Minimum direct gaps across a set of crystals that contain cadmium

We calculated the minimum direct gaps of 14 crystals that contain cadmium with HSE06@PBE, running the calculations in GPAW. The table gathers the results. The structures used here were relaxed beforehand with PBEsol, another method. One column needs no calculation at all: the mean atomic mass comes straight from the formula.

| crystal | structure | minimum direct gap (eV) | mean atomic mass (u) |
|---|---|---|---|
| BeCd2HgSe4 | Pmm2 | 1.32 | 94 |
| CdPdF6 | R-3 | 4.00 | 42 |
| Mg3CdSe3S | R3m | 3.01 | 57 |
| CdPtF6 | R-3 | 4.36 | 53 |
| Ba3CdF8 | Pm | 7.04 | 56 |
| Cd4HgSe5 | Cm | 1.02 | 105 |
| ZnCdO2 | Pmn2_1 | 1.56 | 52 |
| Cd2As3I | C2/c | 1.71 | 96 |
| Cs2CdTe2O6 | R-3m | 4.92 | 66 |
| BaCdPF | P4/nmm | 1.86 | 75 |
| CdPb5S6 | C2/m | 1.24 | 112 |
| CdPbS2O6 | Pm | 4.59 | 48 |
| ZnCd2SeS2 | I-4m2 | 1.98 | 72 |
| Zn3CdSe2S2 | P3m1 | 1.73 | 66 |

As a rough rule, crystals with a higher mean atomic mass tend to have a smaller minimum direct gap. Not every pair follows this rule. Cs2CdTe2O6 has a higher mean atomic mass than ZnCdO2 (66 u against 52 u), yet its minimum direct gap is larger: 4.92 eV against 1.56 eV.